Here are 17 crystals of two elements. We calculated their band gaps with HSE06, using VASP 6.6.1. The geometries here were relaxed with PBEsol first. These calculations used them as they were. The mean atomic mass is here for reference. It's fixed by the formula, not computed.

| crystal | structure | mean atomic mass (u) | band gap (eV) |
|---|---|---|---|
| FeO | rock salt | 35.9 | 0.00 |
| BiO2 | C2/c | 80.3 | 2.16 |
| BeO | P4_2/mnm | 12.5 | 9.11 |
| Na3Sb | Fm-3m | 47.7 | 1.13 |
| CdF2 | fluorite | 50.1 | 5.22 |
| BeSe | NiAs type | 44.0 | 1.11 |
| ScN | WC type | 29.5 | 0.92 |
| SnSe2 | I-42d | 92.2 | 1.93 |
| GeC7 | P-43m | 19.6 | 3.49 |
| InSe | NiAs type | 96.9 | 0.00 |
| PdAs2 | Pa-3 | 85.4 | 0.00 |
| ScN | NiAs type | 29.5 | 1.07 |
| CuF | wurtzite | 41.3 | 1.61 |
| CuS2 | Pa-3 | 42.6 | 0.00 |
| BaAl4 | Fmmm | 49.1 | 0.00 |
| HfO2 | P4_2/mnm | 70.2 | 5.63 |
| Sc2O3 | P6/mmm | 27.6 | 3.01 |

Now group them. Crystals that contain oxygen: 5 of them, mean band gap 3.98 eV. All the others: mean band gap 1.37 eV. Compare the band gap with the mean atomic mass. There's no clear pattern in this table.